Computed mean nearest-neighbour distance and surface energy for films with (0001) faces

We calculated the mean nearest-neighbour distance and surface energy of 14 films with (0001) faces with PET-OMAD-S in UPET, and the results are listed below.

```
crystal         crystal structure    film  mean nearest-neighbour distance (Å)  surface energy (J/m²)
Rh3W(0001)               P6_3/mmc   6.6 Å                                2.601                   2.50
Ti3Ga(0001)              P6_3/mmc  20.7 Å                                2.749                   1.89
Pt2Si3(0001)             P6_3/mmc  18.0 Å                                2.434                   1.30
Mn(0001)                      hcp   8.0 Å                                2.350                   3.09
Rh3Mo(0001)              P6_3/mmc   6.6 Å                                2.599                   2.44
Rb3Sb(0001)              P6_3/mmc  11.1 Å                                3.676                   0.15
Pb(0001)                      hcp  11.7 Å                                3.365                   0.28
TaSiGe(0001)               P3_212   8.9 Å                                2.591                   1.98
CaMg2Sb2(0001)              P-3m1   7.5 Å                                2.853                   0.56
ScHf3(0001)              P6_3/mmc   5.0 Å                                2.920                   1.42
Pd(0001)                      hcp  11.4 Å                                2.719                   1.46
Li2AgP(0001)             P6_3/mmc  11.5 Å                                2.494                   0.44
Al(0001)                 P6_3/mmc  11.8 Å                                2.833                   0.97
Mn3Ir(0001)              P6_3/mmc   8.0 Å                                2.353                   2.79
```

Looking down the mean nearest-neighbour distance column, the largest value belongs to Rb3Sb(0001) (3.676 Å) and the smallest to Mn(0001) (2.350 Å). A larger mean nearest-neighbour distance mostly goes with a lower surface energy in this table, although the trend is not strict. Ti3Ga(0001) goes against this: its mean nearest-neighbour distance is larger than that of Li2AgP(0001) (2.749 Å against 2.494 Å), yet its surface energy is higher (1.89 J/m² against 0.44 J/m²).